# Computed values of Poisson's ratio, heat capacity at 300 K, shear modulus and volume per atom, crystals of space group P-43m

For 12 crystals of space group P-43m, we calculated the Poisson's ratio, heat capacity at 300 K, shear modulus and volume per atom with PET-OMAD-S, using UPET. The results are collected in the following table.

| crystal | Poisson's ratio | isobaric heat capacity at 300 K (J/(K·mol of atoms)) | shear modulus (GPa) | volume per atom (Å³) |
|---|---|---|---|---|
| Mg4Ag4BiSb3 | 0.383 | 25.0 | 15.2 | 23.002 |
| Y3ScPt4Sb4 | 0.289 | 24.3 | 51.4 | 22.662 |
| Zn3CdSe4 | 0.316 | 23.9 | 24.8 | 23.742 |
| Zn3BeTe4 | 0.277 | 23.3 | 27.2 | 26.456 |
| In4SbP3 | 0.290 | 23.2 | 27.7 | 27.504 |
| Zn3BeSe4 | 0.280 | 22.9 | 33.5 | 20.895 |
| NaLi7Se4 | 0.230 | 22.9 | 21.2 | 18.699 |
| Ga4SbP3 | 0.255 | 22.6 | 40.7 | 22.006 |
| Ga3InP4 | 0.279 | 22.2 | 38.9 | 21.378 |
| Zn3BeS4 | 0.286 | 21.6 | 40.0 | 17.847 |
| Al4SbP3 | 0.283 | 21.4 | 36.7 | 22.382 |
| B4SbP3 | 0.193 | 16.2 | 108.5 | 12.921 |

In most cases, the crystal with the higher heat capacity at 300 K also has the larger volume per atom. This does not hold for NaLi7Se4 and Al4SbP3. The heat capacity at 300 K of NaLi7Se4 is higher (22.9 J/(K·mol of atoms) against 21.4 J/(K·mol of atoms)), but its volume per atom of 18.699 Å³ is smaller than the 22.382 Å³ of Al4SbP3. Mg4Ag4BiSb3 has the highest heat capacity at 300 K of all entries (25.0 J/(K·mol of atoms)), while B4SbP3 has the lowest (16.2 J/(K·mol of atoms)).